Calculated density of states near the Fermi level, density and Fermi velocity for crystals of space group P-6m2

CP2K 2026.2 calculations at the PBE+D3(BJ) level gave the density of states near the Fermi level, density and Fermi velocity of the 11 crystals of space group P-6m2 listed here.

| crystal | DOS within 0.2 eV of the Fermi level (states/eV per atom) | density (g/cm³) | mean Fermi velocity (×10⁵ m/s) |
|---|---|---|---|
| BaAlGa | 0.7 | 4.4 | 3.052 |
| ZnSnN2 | 0.3 | 5.8 | 2.817 |
| InAgAu2 | 0.3 | 11.9 | 10.280 |
| ZnGeN2 | 0.4 | 5.2 | 3.307 |
| AgAu2Ge | 0.4 | 12.1 | 8.186 |
| CdSiN2 | 0.5 | 4.8 | 3.752 |
| BaAlGe | 0.5 | 4.6 | 4.891 |
| AgAu2Bi | 0.4 | 12.9 | 8.521 |
| AgAu2Sn | 0.5 | 11.9 | 7.826 |
| BaAlSi | 0.5 | 3.9 | 4.853 |
| MgSiN2 | 0.6 | 2.6 | 2.219 |

Fermi velocity and density mostly rise together here. BaAlSi runs against this: its Fermi velocity is higher than that of ZnSnN2 (4.853 ×10⁵ m/s against 2.817 ×10⁵ m/s), but its density is lower (3.9 g/cm³ against 5.8 g/cm³). The density averages 12.2 g/cm³ over the 4 crystals that contain gold and 4.5 g/cm³ over all others. The density ranges from 2.6 g/cm³ for MgSiN2 to 12.9 g/cm³ for AgAu2Bi.